We report the calculated density and volume per atom of 9 crystals of three elements. All values come from r2SCAN runs in VASP.

| crystal | density (g/cm³) | volume per atom (Å³) |
|---|---|---|
| K3SbO4 (P-43n) | 3.06 | 20.6 |
| Zn3Te2S (P3m1) | 5.25 | 25.5 |
| In2B3As5 (Imm2) | 5.65 | 18.7 |
| In2PN (Pmn2_1) | 5.67 | 20.1 |
| CoSbS (Pmn2_1) | 6.94 | 17.0 |
| ScBiO3 (cubic perovskite) | 7.56 | 13.3 |
| Nb6AlPb (Pm-3) | 9.00 | 18.3 |
| InCu6Bi (Pmm2) | 9.81 | 14.9 |
| CoW4P (P4/mcc) | 16.40 | 13.9 |

At the extremes of density lie CoW4P, with 16.40 g/cm³, and K3SbO4, with 3.06 g/cm³. Crystals with a higher density tend to have a smaller volume per atom.

Compared with ScBiO3, InCu6Bi has a higher density, 9.81 g/cm³ against 7.56 g/cm³, and nevertheless a larger volume per atom, 14.9 Å³ against 13.3 Å³. InCu6Bi is the denser of the two despite its larger volume per atom, because its mean atomic mass is higher: 88.13 u against 60.39 u for ScBiO3.